Films with (11-20) faces: computed minimum direct gap, electron affinity and ionisation energy

We look at 18 films with (11-20) faces in this table. The minimum direct gap, electron affinity and ionisation energy were calculated with HSE06@PBE, using GPAW. The crystal structures were relaxed beforehand with a different method, PBE.

\begin{tabular}{lrrrrr}
\hline
crystal & crystal structure & film & minimum direct gap (eV) & electron affinity (eV) & ionisation energy (eV) \\
\hline
Cs2O(11-20) & R-3m & 4.3 Å & 1.96 & 1.195 & 3.150 \\
CaCd2As2(11-20) & P-3m1 & 6.7 Å & 0.70 & 4.008 & 4.708 \\
SnPb2SeS2(11-20) & P3m1 & 8.5 Å & 1.72 & 3.239 & 4.813 \\
SnPbTeS(11-20) & R3m & 8.8 Å & 1.56 & 3.437 & 4.860 \\
RbLuSO(11-20) & R3m & 7.4 Å & 3.44 & 1.615 & 5.005 \\
Pb3Te2Se(11-20) & P-3m1 & 9.1 Å & 1.45 & 3.678 & 5.108 \\
Al2CS(11-20) & R3m & 13.8 Å & 1.71 & 3.583 & 5.277 \\
CdPbSeS(11-20) & R3m & 4.1 Å & 3.03 & 3.013 & 5.701 \\
GaInP2(11-20) & R3m & 6.1 Å & 1.42 & 4.495 & 5.706 \\
MgSiN2(11-20) & P3m1 & 6.2 Å & 3.13 & 2.788 & 5.915 \\
Cd2TeSe(11-20) & R3m & 9.1 Å & 1.95 & 4.026 & 5.971 \\
GaP(11-20) & wurtzite & 7.8 Å & 2.65 & 3.542 & 5.977 \\
GaAlP2(11-20) & P3m1 & 11.7 Å & 2.50 & 3.788 & 6.010 \\
Zn2TeSe(11-20) & P3m1 & 6.3 Å & 2.84 & 3.352 & 6.195 \\
ZnCdSeS(11-20) & P3m1 & 6.1 Å & 2.85 & 3.730 & 6.577 \\
MgO(11-20) & P6\_3/mmc & 5.3 Å & 4.49 & 2.145 & 6.636 \\
ZnS(11-20) & wurtzite & 3.8 Å & 4.23 & 2.956 & 7.190 \\
HfAl2CdO6(11-20) & P-3m1 & 3.4 Å & 4.46 & 3.339 & 7.763 \\
\hline
\end{tabular}

In most cases a larger electron affinity goes with a smaller minimum direct gap. HfAl2CdO6(11-20) and Cs2O(11-20) break the pattern. HfAl2CdO6(11-20) has the larger electron affinity, at 3.339 eV against 1.195 eV. Its minimum direct gap, 4.46 eV, is larger than the 1.96 eV of Cs2O(11-20). Zn2TeSe(11-20) and HfAl2CdO6(11-20) have nearly the same electron affinity, 3.352 eV and 3.339 eV. Their minimum direct gap differs clearly: 2.84 eV against 4.46 eV. The largest electron affinity belongs to GaInP2(11-20) (4.495 eV). The smallest electron affinity belongs to Cs2O(11-20) (1.195 eV).